**Calculated maximum atomic spin moment and elastic constant C12 of crystals of two elements**

The table below lists the maximum atomic spin moment and elastic constant C12 of 10 crystals of two elements, calculated with PBEsol in the unnamed plane-wave code.

```json
[
  {"crystal": "ScCo2", "structure": "cubic Laves", "max. spin moment of an atom (μB)": 0.8, "C12 (GPa)": 58.6},
  {"crystal": "MnZn3", "structure": "Cu3Au type", "max. spin moment of an atom (μB)": 2.6, "C12 (GPa)": 77.0},
  {"crystal": "Fe3As", "structure": "Pm-3n", "max. spin moment of an atom (μB)": 2.3, "C12 (GPa)": 93.5},
  {"crystal": "CoAg3", "structure": "Cu3Au type", "max. spin moment of an atom (μB)": 1.6, "C12 (GPa)": 118.2},
  {"crystal": "Al3Fe2", "structure": "I4/mmm", "max. spin moment of an atom (μB)": 0.1, "C12 (GPa)": 132.3},
  {"crystal": "AlFe", "structure": "CsCl type", "max. spin moment of an atom (μB)": 0.7, "C12 (GPa)": 146.4},
  {"crystal": "Co7Ni2", "structure": "P-31m", "max. spin moment of an atom (μB)": 1.7, "C12 (GPa)": 160.6},
  {"crystal": "Fe3Sn", "structure": "Fm-3m", "max. spin moment of an atom (μB)": 2.6, "C12 (GPa)": 163.3},
  {"crystal": "AlNi3", "structure": "Cu3Au type", "max. spin moment of an atom (μB)": 0.3, "C12 (GPa)": 170.0},
  {"crystal": "Co3Rh", "structure": "Cu3Au type", "max. spin moment of an atom (μB)": 1.7, "C12 (GPa)": 184.2}
]
```

The elastic constant C12 and the maximum atomic spin moment do not appear to be related in any clear way here. Co3Rh shows the highest elastic constant C12, 184.2 GPa, whereas ScCo2 shows the lowest, 58.6 GPa.